**Computed effective electron mass, maximum zone-centre phonon frequency without LO shift and elastic constant C44 for a set of crystals of space group R3m**

The table lists the effective electron mass, maximum zone-centre phonon frequency without LO shift and elastic constant C44 of 10 crystals of space group R3m, calculated with PBE in the unnamed plane-wave code.

```
crystal,electron mass (mₑ),"max. phonon at Γ, no LO shift (cm⁻¹)",C44 (GPa)
Al2In3P5,0.10,439.2,32
Al2SbAs,0.09,345.7,29
K4ZnAsP,0.25,377.4,5
K4ZnSbAs,0.23,295.0,3
Sn4SeS7,0.43,300.1,22
Mg4TeSe3,0.19,313.2,13
SrCaNCl,0.60,397.3,27
Sc3AlInN5,0.48,664.5,104
Be3CdTe2S2,0.27,584.7,29
Zr4SeS7,0.29,315.2,24
```

When the crystals are ordered by maximum zone-centre phonon frequency without LO shift, the values of the effective electron mass show no clear trend. Of all entries, SrCaNCl has the largest effective electron mass, at 0.60 mₑ, and Al2SbAs the smallest, at 0.09 mₑ. The average effective electron mass differs between the 3 crystals that contain arsenic (0.19 mₑ) and the rest of the table (0.34 mₑ).